Computed density and volume per atom of crystals that contain cadmium

For 12 crystals that contain cadmium, the table gives the density and volume per atom. These values come from calculations with PBEsol, carried out in VASP 6.6.1. The mean atomic mass is not a calculated result. It follows directly from the formula.

| crystal | structure | density (g/cm³) | volume per atom (Å³) | mean atomic mass (u) |
|---|---|---|---|---|
| Mg14CdSb | P-6m2 | 2.7 | 22.2 | 35.9 |
| Sr2AlCdHg4 | R-3m | 9.5 | 24.4 | 139.6 |
| Cd2Hg2TeSe3 | P3m1 | 6.8 | 30.1 | 123.8 |
| Zn2CdHgTe4 | P-42m | 6.4 | 31.0 | 119.3 |
| SrCdF4 | P4/mmm | 5.3 | 14.5 | 46.0 |
| Zn2CdHgS4 | Pm | 5.4 | 22.1 | 71.5 |
| CdSb4 | P2_1/c | 6.3 | 31.5 | 119.9 |
| Y2MgCdNi | Cmmm | 5.5 | 22.5 | 74.6 |
| Cd3Ni4Ge3 | P2/m | 8.6 | 15.3 | 79.0 |
| In4CdAs4S | R3m | 5.4 | 27.6 | 90.3 |
| Mg2CdO3 | P-3m1 | 5.5 | 10.6 | 34.8 |
| Mg5Cd3S8 | P-42m | 3.2 | 23.3 | 44.7 |

If we compare the volume per atom with the mean atomic mass, we find that the two rise together for the most part. Mg5Cd3S8 does not fit this tendency: its volume per atom is larger than that of Cd3Ni4Ge3 (23.3 Å³ against 15.3 Å³), yet its mean atomic mass is lower (44.7 u against 79.0 u).